Results for crystals of space group P4/mmm that contain selenium: Poisson's ratio, Young's modulus and bulk modulus

This table gives calculated values, not measured ones: the Poisson's ratio, Young's modulus and bulk modulus of 11 crystals of space group P4/mmm that contain selenium, obtained with PBE in VASP.

| crystal | Poisson's ratio | Young's modulus (GPa) | bulk modulus (GPa) |
|---|---|---|---|
| K4SeS | 0.2757 | 23 | 17.1 |
| NaInSe | 0.2753 | 25 | 18.8 |
| In2TeSe | 0.2942 | 55 | 44.5 |
| Pb2TeSe | 0.2500 | 63 | 41.9 |
| CdPbSe2 | 0.2913 | 63 | 50.6 |
| GePbSe2 | 0.2444 | 80 | 51.9 |
| GeSnSeS | 0.2532 | 81 | 54.9 |
| Mg2TeSe | 0.2285 | 86 | 52.6 |
| AlSnAsSe | 0.2542 | 91 | 61.9 |
| YPbPSe | 0.2530 | 97 | 65.6 |
| Ge2SeS | 0.1977 | 110 | 60.8 |

Of all entries, YPbPSe reaches the highest bulk modulus (65.6 GPa), while K4SeS shows the lowest (17.1 GPa). The table shows a tendency for the bulk modulus to increase along with the Young's modulus. Pb2TeSe departs from this tendency: its Young's modulus is higher than that of In2TeSe (63 GPa against 55 GPa), yet its bulk modulus is lower (41.9 GPa against 44.5 GPa).